## Crystals that contain antimony, computed mean nearest-neighbour distance and density

The table holds calculated mean nearest-neighbour distance and density of 9 crystals that contain antimony. Method: PBEsol. Program: the unnamed code. The mean atomic mass is not a calculated result. It follows from the formula.

```
crystal,structure,mean nearest-neighbour distance (Å),density (g/cm³),mean atomic mass (u)
Cs2NbW2SbO12,C2/m,2.055,6.22,57.79
Pb3Sb,Pmmm,3.441,10.51,185.84
Y2AgAuSb4,P-4m2,2.967,8.62,121.21
Al3Sb2P,P3m1,2.524,3.78,59.24
Ga5Sb4As,Cm,2.584,5.52,91.06
GaIn3Sb3P,R3m,2.585,5.50,101.30
YPtSb,half-Heusler,2.828,9.68,135.25
Ga3Sb2As,Cmc2_1,2.519,5.52,87.94
NaSb,P6_3/mmc,2.965,3.36,72.38
```

The mean nearest-neighbour distance is largest for Pb3Sb (3.441 Å) and smallest for Cs2NbW2SbO12 (2.055 Å). A larger mean nearest-neighbour distance mostly goes with a higher mean atomic mass. NaSb and Ga5Sb4As break the trend. The mean nearest-neighbour distance is larger for NaSb (2.965 Å) than for Ga5Sb4As (2.584 Å). The mean atomic mass is lower for NaSb (72.38 u) than for Ga5Sb4As (91.06 u).